## Computed density of states near the Fermi level, density and mean nearest-neighbour distance in crystals of three elements

Below are 14 crystals of three elements. Their density of states near the Fermi level, density and mean nearest-neighbour distance come from rVV10 calculations run in the unnamed plane-wave code. The mean atomic mass is not a calculated result. It follows directly from the formula.

| crystal | DOS within 0.2 eV of the Fermi level (states/eV per atom) | density (g/cm³) | mean nearest-neighbour distance (Å) | mean atomic mass (u) |
|---|---|---|---|---|
| Ga2SeS2 (P-3m1) | 0.56 | 4.00 | 2.3686 | 57 |
| Si2GeSn (P3m1) | 0.25 | 4.12 | 2.4907 | 62 |
| VMoBr6 (P-31m) | 0.56 | 4.65 | 2.5742 | 78 |
| Al2Ge2Se5 (P-3m1) | 0.03 | 4.79 | 2.6888 | 66 |
| ZrTiSe4 (P2/m) | 0.21 | 5.20 | 2.6266 | 76 |
| CuGeSe2 (P4mm) | 0.34 | 5.25 | 2.5323 | 74 |
| NbSeS (R3m) | 0.98 | 5.25 | 2.5483 | 68 |
| CdSnS2 (P4/mmm) | 0.18 | 5.27 | 2.8527 | 74 |
| Ga2Ge2Se5 (P-3m1) | 0.18 | 5.40 | 2.6941 | 76 |
| HfTi2Se6 (P-31m) | 0.27 | 5.85 | 2.6095 | 83 |
| Cd2SeS (P4/nmm) | 0.19 | 6.17 | 2.7512 | 84 |
| AlPbTe3 (P-31m) | 0.75 | 6.21 | 2.8874 | 123 |
| PtMoSe4 (P2/m) | 0.64 | 7.54 | 2.5759 | 101 |
| Hg2SeS (R-3m) | 0.53 | 9.04 | 2.8473 | 128 |

The mean nearest-neighbour distance ranges from 2.3686 Å for Ga2SeS2 up to 2.8874 Å for AlPbTe3. Sorting by mean nearest-neighbour distance roughly sorts by density as well, in the same direction. Compare CdSnS2 and PtMoSe4: the mean nearest-neighbour distance is 2.8527 Å for CdSnS2 and 2.5759 Å for PtMoSe4, while the density is 5.27 g/cm³ and 7.54 g/cm³. So here the larger mean nearest-neighbour distance goes with the lower density. Compare CdSnS2 and Hg2SeS. Their mean nearest-neighbour distances nearly match (2.8527 Å against 2.8473 Å), while their densities are clearly apart (5.27 g/cm³ against 9.04 g/cm³).